**Crystals that contain carbon: effective electron mass and shear modulus**

The following table collects calculated effective electron mass and shear modulus for 7 crystals that contain carbon. We obtain them with PBE in the unnamed plane-wave code.

| crystal | structure | electron mass (mₑ) | shear modulus (GPa) |
|---|---|---|---|
| Si4SnC5 | P3m1 | 0.349 | 150.0 |
| SiSn3C4 | Amm2 | 0.305 | 97.2 |
| Cs3KPt2C4 | P3m1 | 0.376 | 14.2 |
| Si2SnC | Pmn2_1 | 0.318 | 70.2 |
| Ge3C5 | P-43m | 0.341 | 176.4 |
| Cd2AgCCl | Imma | 0.238 | 22.5 |
| CsK3Pt2C4 | P3m1 | 0.308 | 16.0 |

Of all entries, Ge3C5 has the highest shear modulus, at 176.4 GPa, and Cs3KPt2C4 the lowest shear modulus, at 14.2 GPa. The data give no clear link between the effective electron mass and the shear modulus.